The table below lists the maximum shift of a host atom, defect formation energy and outward shift of the neighbours of 11 point defects in crystals that contain tungsten, all calculated with PET-OMAD-S+D3(BJ) in UPET 0.3.1.

```
crystal	crystal structure	defect	max. shift of a host atom (Å)	defect formation energy (eV)	mean outward shift of neighbours (Å)
W2SeS3	Pmn2_1	S-on-Se antisite, cell of 24 atoms	0.02	-0.7	0.0
W4Se7S	P3m1	S-on-Se antisite (site 6 of 7), cell of 36 atoms	0.04	-0.7	0.0
W2Se3S	P3m1	S-on-Se antisite (site 3 of 3), cell of 24 atoms	0.02	-0.7	0.0
W3MoSe6S2	P3m1	Mo-on-W antisite (site 3 of 3), cell of 36 atoms	0.01	-0.3	0.0
WMo3Se4S4	P3m1	Se vacancy (site 1 of 4), cell of 35 atoms	0.04	3.1	0.0
W4Te3Se5	P3m1	Se-on-W antisite (site 2 of 4), cell of 36 atoms	0.24	3.2	0.1
W2Mo2TeSe7	P3m1	Se vacancy (site 5 of 7), cell of 35 atoms	0.05	3.5	0.0
W4TeSe7	Cm	W vacancy (site 1 of 4), cell of 23 atoms	0.11	4.5	-0.1
WSeS	–	W vacancy, sheet, cell of 35 atoms	0.07	5.0	-0.1
W3MoS8	Imm2	S-on-W antisite (site 2 of 2), cell of 24 atoms	0.05	5.2	0.0
WS2	–	W vacancy, sheet, cell of 35 atoms	0.08	5.7	0.0
```

As a rule, crystals with a larger maximum shift of a host atom also tend to have a higher defect formation energy, though the tendency is not strict. A counterexample is provided by the Se-on-W antisite in W4Te3Se5 and the S-on-W antisite in W3MoS8. With a maximum shift of a host atom of 0.24 Å, the Se-on-W antisite in W4Te3Se5 lies above the S-on-W antisite in W3MoS8 at 0.05 Å, but its defect formation energy, at 3.2 eV, is lower than the 5.2 eV found for the S-on-W antisite in W3MoS8. The pair of the S-on-Se antisite in W4Se7S and the Mo-on-W antisite in W3MoSe6S2 also runs against the trend. The maximum shift of a host atom of the S-on-Se antisite in W4Se7S is larger, at 0.04 Å compared with 0.01 Å for the Mo-on-W antisite in W3MoSe6S2, but its defect formation energy of -0.7 eV is lower than the -0.3 eV found for the Mo-on-W antisite in W3MoSe6S2.

The energies listed are for neutral defects, where atoms are exchanged with the pure elements.